Calculations with SevenNet-0, run in SevenNet 0.13.0, supplied the shear modulus, formation energy, elastic constant C12 and elastic constant C33 of the 11 crystals that contain aluminium collected in the table below.

| crystal | structure | shear modulus (GPa) | formation energy (eV/atom) | C12 (GPa) | C33 (GPa) |
|---|---|---|---|---|---|
| Al3CuAg | P3m1 | 8.1 | -0.09 | 90.2 | 113.8 |
| Al5GaAs2N4 | P31m | 35.6 | -0.62 | 81.0 | 138.9 |
| Al2NiRu | P4/mmm | 49.9 | -0.73 | 215.0 | 266.5 |
| ZrAl8Co4 | I4/mmm | 47.4 | -0.57 | 104.8 | 186.6 |
| AlIn4As5 | I-4 | 19.6 | -0.28 | 33.3 | 67.0 |
| Y2ScAlN4 | R-3m | 84.2 | -1.54 | 155.4 | 331.3 |
| Al4NiRhIr2 | P4mm | 34.5 | -0.91 | 192.8 | 214.5 |
| SrZrAl2O6 | P4/mmm | 109.0 | -2.94 | 149.4 | 332.7 |
| Al6CuPt2 | I4/mmm | 25.3 | -0.70 | 77.3 | 148.9 |
| TaAlCoNi | P4mm | 52.0 | -0.46 | 153.0 | 253.8 |
| ScAlO3 | R3m | 88.5 | -3.29 | 145.9 | 296.5 |

- At one end of the range stands SrZrAl2O6, whose shear modulus of 109.0 GPa is the highest here. At the other end is Al3CuAg, with 8.1 GPa.
- In most cases, the crystals with the higher shear modulus are also the ones with the higher elastic constant C33.
- Al5GaAs2N4 and Al4NiRhIr2 go against the tendency: Al5GaAs2N4 has the higher shear modulus of the two (35.6 GPa against 34.5 GPa), while its elastic constant C33 is lower (138.9 GPa against 214.5 GPa).